For 6 films with (001) faces that contain palladium, the surface energy and work function given below were calculated with PBEsol using Quantum ESPRESSO.

| crystal | crystal structure | film | surface energy (J/m²) | work function (eV) |
|---|---|---|---|---|
| NiPd2RuGe2(001) | P-4m2 | 12.8 Å | 1.403 | 4.779 |
| Ti2Pd3(001) | Cmcm | 6.8 Å | 1.778 | 4.364 |
| Ni4Pd(001) | C2/m | 10.6 Å | 2.825 | 4.761 |
| Pd(001) | Fd-3m | 8.4 Å | 1.803 | 5.039 |
| AuPd(001) | P2/m | 11.5 Å | 1.374 | 5.426 |
| Au4Pd(001) | C2/m | 12.0 Å | 1.271 | 5.171 |

- Among these crystals the surface energy is highest for Ni4Pd(001) (2.825 J/m²) and lowest for Au4Pd(001) (1.271 J/m²).
- A higher surface energy tends to go with a smaller work function.
- The tendency does not hold for Ni4Pd(001) and Ti2Pd3(001): the surface energy of Ni4Pd(001) is higher (2.825 J/m² against 1.778 J/m²), while its work function is larger (4.761 eV against 4.364 eV).